Calculations with MS2 in GPAW gave the band gap and effective electron mass shown here. The table contains 18 crystals of four elements. Before these calculations, all structures were relaxed with PBE. The mean atomic mass was taken from the formula, not from the calculations.

| crystal | structure | band gap (eV) | electron mass (mₑ) | mean atomic mass (u) |
|---|---|---|---|---|
| AlGaAg2Te4 | I-4 | 0.9 | 0.095 | 102.86 |
| Na2Tl2PBr | P4mm | 0.3 | 0.332 | 94.27 |
| BaSrTeO | P4/mmm | 1.5 | 0.331 | 92.14 |
| RbSrIBr2 | P4/mmm | 4.4 | 0.410 | 91.96 |
| CsK3I2Br2 | I4/mmm | 4.4 | 0.408 | 82.98 |
| Ba2ClOF | Cmme | 3.5 | 0.532 | 69.02 |
| Na2Sb2TeS3 | Cm | 1.0 | 0.236 | 64.16 |
| GaCuAsCl | I2_12_12_1 | 0.4 | 0.101 | 60.91 |
| AlGa2BAs4 | Pm | 0.8 | 0.210 | 59.62 |
| Rb2Na2PBr | P4mm | 0.6 | 0.196 | 54.63 |
| Ba2TiSnO6 | Amm2 | 2.3 | 0.425 | 53.72 |
| KLiTe2H2 | Pm | 2.8 | 0.701 | 50.54 |
| MgCdSn2O6 | R3 | 1.8 | 0.223 | 47.01 |
| ZrHfGe2O8 | I-4m2 | 4.5 | 0.477 | 45.25 |
| KLi4Ag3S4 | P-43m | 1.2 | 0.219 | 43.23 |
| K2Na2PBr | P4mm | 0.6 | 0.203 | 39.18 |
| Li2TaNbO6 | P4/m | 2.3 | 0.469 | 38.37 |
| NaLiBrCl | R3m | 5.2 | 0.410 | 36.32 |

The effective electron mass mostly rises with the band gap. Crystals with a larger band gap usually show a larger effective electron mass. AlGaAg2Te4 and Na2Tl2PBr form an exception. The band gap of AlGaAg2Te4 is 0.9 eV, against 0.3 eV for Na2Tl2PBr. The effective electron mass of AlGaAg2Te4 is 0.095 mₑ, which is smaller than the 0.332 mₑ of Na2Tl2PBr. The largest effective electron mass in the table belongs to KLiTe2H2, at 0.701 mₑ. The smallest belongs to AlGaAg2Te4, at 0.095 mₑ. Split the table by whether the crystals contain gallium. The 3 that do have a mean effective electron mass of 0.135 mₑ. The others average 0.371 mₑ.